Results for crystals that contain boron, elastic constant C12 and Debye temperature

This log entry collects the elastic constant C12 and Debye temperature of 17 crystals that contain boron, calculated at the PBEsol level in VASP 6.6.1.

```
crystal  structure  C12 (GPa)  elastic Debye temperature (K)
NiB      CsCl type      266.7                         565.90
WB         WC type      265.1                         366.92
LaVBN       P4/nmm      157.5                         449.09
Ti4BN3       Pm-3m      125.3                         922.48
B6Bi          R-3m      116.5                         667.78
YCo2B2      I4/mmm      112.3                         608.72
LuCo3B2     P6/mmm      108.8                         563.17
Hf3AlB8     P6/mmm      105.2                         733.29
B3PN2         P3m1       76.2                        1262.17
LuBS3         R-3c       65.8                         303.16
ScHf3B8     P6/mmm       56.3                         790.09
InB2PN2      I-4m2       49.9                         722.80
Y3ZrB8      P6/mmm       47.6                         829.28
Y3ScB8      P6/mmm       47.4                         849.76
AlBAs2         R3m       42.6                         467.15
EuB6         Pm-3m       12.5                         695.29
B2Te5         I4/m       -4.7                         224.85
```

At the top of the range sits NiB, with an elastic constant C12 of 266.7 GPa. B2Te5 is at the bottom with -4.7 GPa. Knowing the elastic constant C12 of a crystal here says little about its Debye temperature.